# Mean nearest-neighbour distance, formation energy, band gap and density across crystals that contain selenium

For 10 crystals that contain selenium, the table gives the mean nearest-neighbour distance, formation energy, band gap and density as calculated with PBEsol in ABINIT 10.8.3.

```
crystal                mean nearest-neighbour distance (Å)  formation energy (eV/atom)  band gap (eV)  density (g/cm³)
SnPbSe2 (R-3m)                                       2.997                     -0.4926          0.000            7.343
CdPbSe2 (R-3m)                                       2.886                     -0.5020          0.277            7.860
K2SeBr6 (Fm-3m)                                      2.808                     -1.0573          1.478            3.812
MgSe (NiAs type)                                     2.730                     -1.2513          2.354            4.215
LiAgSe (half-Heusler)                                2.649                     -0.5601          0.000            5.623
ZnSe (rock salt)                                     2.634                     -0.4125          0.000            6.555
In4SeS3 (Pm)                                         2.543                     -0.5176          0.659            5.544
Zn3Hg3SeS5 (P3m1)                                    2.404                     -0.4469          0.000            6.323
SrZrSeO2 (P4/mmm)                                    2.373                     -2.5812          1.812            5.181
VAlSe4 (I-4)                                         2.304                     -0.4976          0.248            4.335
```

In most cases, the crystal with the higher formation energy has the smaller band gap. The tendency does not hold for VAlSe4 and LiAgSe. With a formation energy of -0.4976 eV/atom, VAlSe4 exceeds LiAgSe (-0.5601 eV/atom) in this respect, but its band gap of 0.248 eV is larger than that of LiAgSe, which is 0.000 eV. Band gaps calculated with PBEsol are usually smaller than measured ones.